The table lists the elastic constant C33 and maximum zone-centre phonon frequency without LO shift of 7 crystals that contain germanium. All values were calculated with PET-OMat-S in UPET 0.3.1.

| crystal | C33 (GPa) | max. phonon at Γ, no LO shift (cm⁻¹) |
|---|---|---|
| Co3NiSi3Ge (R3) | 311 | 405.10 |
| Si5GeC4 (R3m) | 124 | 864.09 |
| Pt4GeTe5 (R-3m) | 110 | 153.03 |
| GeC (R-3m) | 372 | 933.80 |
| Si5Ge5Sn2 (P3m1) | 132 | 429.76 |
| SrCaAl7Ge (P4mm) | 104 | 381.55 |
| NiPtGe3 (P3m1) | 108 | 202.15 |

The maximum zone-centre phonon frequency without LO shift ranges from 153.03 cm⁻¹ for Pt4GeTe5 to 933.80 cm⁻¹ for GeC. Where the maximum zone-centre phonon frequency without LO shift is higher, the elastic constant C33 is mostly higher too. Si5GeC4 and Co3NiSi3Ge do not fit the tendency. The maximum zone-centre phonon frequency without LO shift is 864.09 cm⁻¹ for Si5GeC4 and 405.10 cm⁻¹ for Co3NiSi3Ge. The elastic constant C33 is 124 GPa for Si5GeC4 and 311 GPa for Co3NiSi3Ge, so the elastic constant C33 of Si5GeC4 is lower.